# Calculated maximum atomic spin moment and maximum gap near the Fermi level of point defects in crystals that contain tin

We calculated the maximum atomic spin moment and maximum gap near the Fermi level of 6 point defects in crystals that contain tin with PBE+D3(BJ), using VASP, and collect the results in the table below. Structural relaxation had been carried out separately with r2SCAN before the properties were computed.

| crystal | crystal structure | defect | max. spin moment of an atom (μB) | max. gap near the Fermi level (eV) |
|---|---|---|---|---|
| SnC | zinc blende | Bi-doped, cell of 32 atoms | 0.09 | 0.4 |
| SnO2 | I4_1/amd | P-doped, cell of 30 atoms | 0.39 | 0.6 |
| Ge2SnO6 | C2/c | Bi-doped, cell of 36 atoms | 0.17 | 1.8 |
| GeSnO4 | Pc | Al-doped, cell of 24 atoms | 0.36 | 2.3 |
| Rb2SnCl6 | Fm-3m | Al-doped, cell of 36 atoms | 0.10 | 2.5 |
| MgSnO3 | R-3 | Li-doped, cell of 40 atoms | 0.11 | 2.9 |

The maximum atomic spin moment does not follow the maximum gap near the Fermi level in any clear way across the table. The largest maximum atomic spin moment in the table belongs to P-doped SnO2 (0.39 μB) and the smallest maximum atomic spin moment to Bi-doped SnC (0.09 μB).